### The ionisation energy and electron affinity of films that contain sulfur

Here we report calculated ionisation energy and electron affinity for 12 films that contain sulfur. All values come from LDA calculations run in PySCF. Before the calculations reported here, each structure was relaxed with r2SCAN.

| crystal | crystal structure | film | ionisation energy (eV) | electron affinity (eV) |
|---|---|---|---|---|
| K4HfCS6(010) | Imm2 | 11.3 Å | 5.0 | 3.08 |
| KInS2(11-20) | R-3m | 5.8 Å | 4.6 | 3.16 |
| KBiS2(11-20) | R-3m | 10.2 Å | 4.5 | 3.42 |
| Pb2SeS(100) | P4/nmm | 8.5 Å | 4.8 | 3.79 |
| In4CdSb4S(11-20) | R3m | 9.1 Å | 4.9 | 4.07 |
| Pb5SeS4(100) | C2/m | 18.5 Å | 4.8 | 4.23 |
| Pb7SeS6(100) | C2/m | 8.6 Å | 4.9 | 4.37 |
| Pb3Se2S(001) | Immm | 19.2 Å | 4.7 | 4.56 |
| Ag2S(100) | P4_32_12 | 8.9 Å | 5.7 | 4.86 |
| Cd3SeS2(110) | Cmc2_1 | 18.8 Å | 6.0 | 4.88 |
| Cd2SeS(100) | P4/nmm | 8.0 Å | 5.6 | 4.94 |
| HfSnS4(110) | Imma | 10.3 Å | 6.4 | 5.45 |

On the whole, the ionisation energy rises with the electron affinity. Compare Pb3Se2S(001) and K4HfCS6(010). Pb3Se2S(001) has the larger electron affinity, 4.56 eV against 3.08 eV, yet the ionisation energy of Pb3Se2S(001), at 4.7 eV, is lower than the 5.0 eV of K4HfCS6(010). The ionisation energy ranges from 4.5 eV for KBiS2(11-20) to 6.4 eV for HfSnS4(110).